### Survey of lattice parameters a across crystals of space group P-4m2 that contain phosphorus

Listed below are the lattice parameters a of 12 crystals of space group P-4m2 that contain phosphorus, as obtained from calculations at the MACE-MPA-0+D3(BJ) level with MACE 0.3.16. The mean atomic mass requires no calculation of the kind reported here, since it is fixed by the chemical formula.

| crystal | a (Å) | mean atomic mass (u) |
|---|---|---|
| Al2SbP | 4.067 | 52 |
| Al3BP2N2 | 3.230 | 23 |
| GaAlP2 | 3.856 | 40 |
| Ga2SbP | 4.031 | 73 |
| Ga4Sb2AsP | 4.088 | 79 |
| In2AsP | 4.257 | 84 |
| AlGaAsP | 3.936 | 51 |
| Al2GaInP4 | 3.935 | 45 |
| Al2AsP | 3.923 | 40 |
| GaIn3P4 | 4.092 | 67 |
| In2PN | 3.838 | 69 |
| Al2Ga4Sb3P3 | 4.044 | 66 |

In the majority of cases, the crystals of higher mean atomic mass are also those of larger lattice parameter a. One departure from the trend concerns In2PN and AlGaAsP. With 69 u against 51 u, In2PN has the higher mean atomic mass, but its lattice parameter a (3.838 Å) is smaller than that of AlGaAsP (3.936 Å). Among the crystals in the table, In2AsP has the largest lattice parameter a, at 4.257 Å, and Al3BP2N2 has the smallest lattice parameter a, at 3.230 Å.